# Band gaps of crystals that contain germanium

Table of band gaps for 14 crystals that contain germanium. The calculations were done in VASP with HSE06. The structures used here were relaxed with r2SCAN first. The column for mean atomic mass is just taken from the formula, no calculation involved.

| crystal | band gap (eV) | mean atomic mass (u) |
|---|---|---|
| GeSn6C5 (P31m) | 0.9 | 70 |
| HfGe5N8 (I-4) | 2.9 | 47 |
| BaGeO3 (cubic perovskite) | 0.9 | 52 |
| SiGeSn2O8 (P2/m) | 3.5 | 39 |
| ZrHfGe2O6 (Pmm2) | 2.3 | 51 |
| Si5Ge7 (P3m1) | 0.8 | 54 |
| NiGe (Pnma) | 0.0 | 66 |
| Mg2GeSnAsP3 (P1) | 2.1 | 51 |
| Cd2SiGeAs2P2 (C2) | 1.6 | 67 |
| BaGe2 (CdI2 type) | 0.0 | 94 |
| In2CdGeP4 (I-42m) | 1.5 | 67 |
| Ru3MoGe4 (R3) | 0.0 | 86 |
| Si6Ge2Sn3C (Cm) | 0.0 | 57 |
| Si2GeSnO8 (P3) | 4.9 | 31 |

There is a general tendency for a higher mean atomic mass to come with a smaller band gap. Compare GeSn6C5 with Si6Ge2Sn3C: mean atomic mass is 70 u and 57 u, band gap is 0.9 eV and 0.0 eV. So GeSn6C5 has the higher mean atomic mass but the larger band gap. Among the crystals, 4 contain oxygen. Their mean band gap is 2.9 eV, against 1.0 eV for the remaining ones.